### Band gap and effective electron mass for crystals of space group Pm

The table lists band gap and effective electron mass for 11 crystals of space group Pm, calculated with PBE in VASP. Before these calculations, each structure was relaxed with PBEsol. The mean atomic mass is not a calculated result. It follows from the formula.

| crystal | band gap (eV) | electron mass (mₑ) | mean atomic mass (u) |
|---|---|---|---|
| ZnCd3Se2S2 | 0.755 | 0.104 | 78 |
| Li4Cd2GeSnS8 | 2.200 | 0.281 | 44 |
| GaInSeS | 0.828 | 0.309 | 74 |
| HfSiSn2O8 | 1.988 | 0.319 | 48 |
| BaSrIn2As2 | 0.328 | 0.363 | 101 |
| Hf3SiGe2N8 | 2.019 | 0.419 | 59 |
| HfSiGeN4 | 2.056 | 0.534 | 48 |
| BaSrTi2O6 | 1.933 | 0.638 | 42 |
| Zr2HfSiO8 | 2.827 | 0.706 | 43 |
| ZrHfSi3GeN8 | 2.283 | 1.031 | 38 |
| CsRbGe2Cl6 | 3.694 | 1.237 | 58 |

Of all entries, CsRbGe2Cl6 has the largest effective electron mass (1.237 mₑ) and ZnCd3Se2S2 the smallest (0.104 mₑ). A larger effective electron mass tends to go with a larger band gap. BaSrTi2O6 and Li4Cd2GeSnS8 break the pattern. The effective electron mass of BaSrTi2O6 is larger (0.638 mₑ against 0.281 mₑ), but its band gap is smaller (1.933 eV against 2.200 eV).